Crystals of three elements and their calculated entropy at 298 K, elastic constant C44 and mean nearest-neighbour distance

Calculated values of entropy at 298 K, elastic constant C44 and mean nearest-neighbour distance are given below for 12 crystals of three elements. All were obtained with PET-OMAD-S using UPET.

```
crystal	entropy at 298 K (J/(K·mol of atoms))	C44 (GPa)	mean nearest-neighbour distance (Å)
ZnHg2Te3 (I-4m2)	49.9	21.8	2.7334
GaAlSb2 (P-4m2)	35.9	36.3	2.6530
Cu3PSe4 (P-43m)	35.7	38.4	2.3342
YNiBi (half-Heusler)	37.8	45.0	2.7674
Al3InP4 (I-42m)	24.6	49.6	2.3874
AlGa2P3 (I-4m2)	25.3	57.1	2.3582
ZrNiSn (half-Heusler)	31.6	61.0	2.6275
TiPtSi (half-Heusler)	26.7	86.9	2.5292
SiGe2C (P-4m2)	21.1	90.4	2.1387
TaSiBi (P4/nmm)	33.1	97.1	2.7276
BNO4 (I-4)	8.4	125.4	1.3921
Nb2AsC (P6_3/mmc)	22.8	162.4	2.3248
```

Where the mean nearest-neighbour distance is larger, the entropy at 298 K is, as a rule, higher too. This tendency is not followed by TiPtSi and Cu3PSe4. Although TiPtSi has the larger mean nearest-neighbour distance (2.5292 Å against 2.3342 Å), its entropy at 298 K is lower (26.7 J/(K·mol of atoms) against 35.7 J/(K·mol of atoms)). Among the crystals listed, ZnHg2Te3 has the highest entropy at 298 K, at 49.9 J/(K·mol of atoms), and BNO4 the lowest, at 8.4 J/(K·mol of atoms). The entropy at 298 K is 49.9 J/(K·mol of atoms) for ZnHg2Te3 and 33.1 J/(K·mol of atoms) for TaSiBi, a clear difference, even though the mean nearest-neighbour distance is almost the same (2.7334 Å and 2.7276 Å).